Below are r2SCAN values of volume per atom, band gap and formation energy for 10 crystals of space group R3m that contain selenium, obtained with VASP 6.6.1. The column of mean atomic mass follows directly from each formula.

<table>
<tr><th>crystal</th><th>volume per atom (Å³)</th><th>band gap (eV)</th><th>formation energy (eV/atom)</th><th>mean atomic mass (u)</th></tr>
<tr><td>HgCdSe2</td><td>29.30</td><td>0.0</td><td>-0.49</td><td>117.74</td></tr>
<tr><td>Hg4PbTe4Se</td><td>36.49</td><td>0.0</td><td>-0.20</td><td>159.89</td></tr>
<tr><td>MgCuSe2</td><td>23.17</td><td>0.0</td><td>-0.73</td><td>61.45</td></tr>
<tr><td>GeSn3Se4</td><td>27.11</td><td>0.2</td><td>-0.35</td><td>93.08</td></tr>
<tr><td>BiSbSe3</td><td>27.16</td><td>0.3</td><td>0.10</td><td>113.53</td></tr>
<tr><td>Ga4CdSb4Se</td><td>28.88</td><td>0.4</td><td>-0.33</td><td>95.73</td></tr>
<tr><td>In4CdP4Se</td><td>26.31</td><td>0.9</td><td>-0.43</td><td>77.46</td></tr>
<tr><td>Zn3Cd2Se2S3</td><td>23.12</td><td>1.7</td><td>-0.84</td><td>67.51</td></tr>
<tr><td>MgCd3SeS3</td><td>25.53</td><td>1.9</td><td>-0.98</td><td>67.09</td></tr>
<tr><td>TaCu3SeS3</td><td>21.21</td><td>2.0</td><td>-0.70</td><td>68.34</td></tr>
</table>

A mean band gap of 1.9 eV holds for the 3 crystals that contain sulfur, compared with 0.3 eV for the others. Crystals with a larger band gap mostly have a smaller volume per atom. Compared with MgCuSe2, Ga4CdSb4Se has a larger band gap, 0.4 eV against 0.0 eV, but a larger volume per atom, 28.88 Å³ against 23.17 Å³.